The table below lists the minimum optical phonon frequency and isotopically pure lattice thermal conductivity at 300 K of 13 crystals of space group Pmm2, as calculated with PBEsol in the unnamed plane-wave code.

| crystal | min. optical phonon at Γ (cm⁻¹) | lattice thermal conductivity at 300 K, single isotopes (W/(m K)) |
|---|---|---|
| Zn3CdTe4 | 38 | 7.70 |
| Al3InSb4 | 44 | 15.38 |
| ZnCdTeSe | 45 | 5.87 |
| GaIn3As4 | 47 | 14.44 |
| Zn3CdS4 | 57 | 14.85 |
| Al3InAs4 | 59 | 20.04 |
| BaTi2PbO6 | 59 | 3.62 |
| GaIn3P4 | 61 | 37.30 |
| SrTi2PbO6 | 62 | 3.34 |
| BeCdTeSe | 64 | 9.37 |
| Al3InP4 | 79 | 26.61 |
| CaTi2PbO6 | 81 | 3.25 |
| Al3GaAsP3 | 83 | 38.47 |

No clear tendency links the isotopically pure lattice thermal conductivity at 300 K with the minimum optical phonon frequency in this set of crystals. The isotopically pure lattice thermal conductivity at 300 K decreases steadily along Al3InP4 26.61 W/(m K), Al3InAs4 20.04 W/(m K), Al3InSb4 15.38 W/(m K), where one element is replaced by the next one down its group. Of the crystals in the table, Al3GaAsP3 has the highest isotopically pure lattice thermal conductivity at 300 K, at 38.47 W/(m K), and CaTi2PbO6 the lowest, at 3.25 W/(m K).